For 7 crystals that contain barium, we report the minimum optical phonon frequency, minimum direct gap and elastic constant C44 as obtained from calculations with WC, run in SIESTA.

<table>
<tr><th>crystal</th><th>min. optical phonon at Γ (cm⁻¹)</th><th>minimum direct gap (eV)</th><th>C44 (GPa)</th></tr>
<tr><td>BaSrHf2O6 (Fm-3m)</td><td>-119.9</td><td>3.56</td><td>93.39</td></tr>
<tr><td>Ba2TiPbO6 (Fm-3m)</td><td>-55.8</td><td>1.31</td><td>83.10</td></tr>
<tr><td>Ba2ZrPbO6 (P4/mmm)</td><td>-72.5</td><td>1.42</td><td>72.72</td></tr>
<tr><td>BaLi2O2 (I4_1/amd)</td><td>-60.4</td><td>2.65</td><td>28.49</td></tr>
<tr><td>BaLi2Se2 (I4/mmm)</td><td>72.2</td><td>1.61</td><td>22.04</td></tr>
<tr><td>Ba2CaB2O6 (R-3m)</td><td>46.7</td><td>4.41</td><td>11.12</td></tr>
<tr><td>BaAu2O2 (I4_1/amd)</td><td>40.2</td><td>1.60</td><td>9.85</td></tr>
</table>

In general, the elastic constant C44 runs against the minimum optical phonon frequency: where the minimum optical phonon frequency is higher, the elastic constant C44 is usually lower. One departure from this trend is BaLi2Se2: its minimum optical phonon frequency of 72.2 cm⁻¹ is higher than that of BaAu2O2 (40.2 cm⁻¹), yet its elastic constant C44, 22.04 GPa, is higher than the 9.85 GPa of BaAu2O2. Wherever a phonon table contains a negative frequency, that value denotes an imaginary mode, and the structure in question is therefore not stable as given.